### Crystals of three elements: Fermi velocity and density

This table covers 7 crystals of three elements. For each of them it gives the Fermi velocity and density. The values come from PBEsol calculations run in the unnamed code.

```
crystal,structure,mean Fermi velocity (×10⁵ m/s),density (g/cm³)
SrCdSi,P-6m2,4.33,4.8
Hf2PC,R3m,4.06,8.8
PdPtW,Imm2,5.12,18.2
Au2BiCl,R3m,5.60,10.2
NiCu2Sn,Heusler,7.62,9.5
CsNO,Amm2,1.87,4.5
LiCo2Ge,Heusler,3.58,7.8
```

The table shows a tendency. A higher Fermi velocity usually comes with a higher density. NiCu2Sn and PdPtW go against this tendency. NiCu2Sn has the higher Fermi velocity, 7.62 ×10⁵ m/s against 5.12 ×10⁵ m/s. Yet its density is lower, 9.5 g/cm³ against 18.2 g/cm³. The density ranges from 4.5 g/cm³ for CsNO to 18.2 g/cm³ for PdPtW.